Given: the volume per atom, transverse speed of sound and density of 8 crystals of three elements, as calculated with CHGNet 0.3.0 in the chgnet package.

```
crystal	structure	volume per atom (Å³)	transverse speed of sound (km/s)	density (g/cm³)
KNa3H4	Pm-3m	15.684	2.5	1.5
Mg3NiO4	Pm-3m	9.520	4.0	4.3
Sr3BiP	Pm-3m	38.307	1.4	4.4
GeSiC2	P-4m2	11.292	3.2	4.6
Ga2SbAs	P-4m2	26.713	1.3	5.2
NiCu5O8	R-3m	10.225	2.2	5.9
BiAsO4	Cmcm	16.233	1.8	5.9
ScNiSb	half-Heusler	19.198	1.1	6.5
```

The highest transverse speed of sound belongs to Mg3NiO4, at 4.0 km/s, and the lowest transverse speed of sound to ScNiSb, at 1.1 km/s. As a tendency, the transverse speed of sound is lower where the volume per atom is larger. An exception: Sr3BiP has a larger volume per atom than ScNiSb (38.307 Å³ against 19.198 Å³), and still its transverse speed of sound of 1.4 km/s is higher than that of ScNiSb, 1.1 km/s.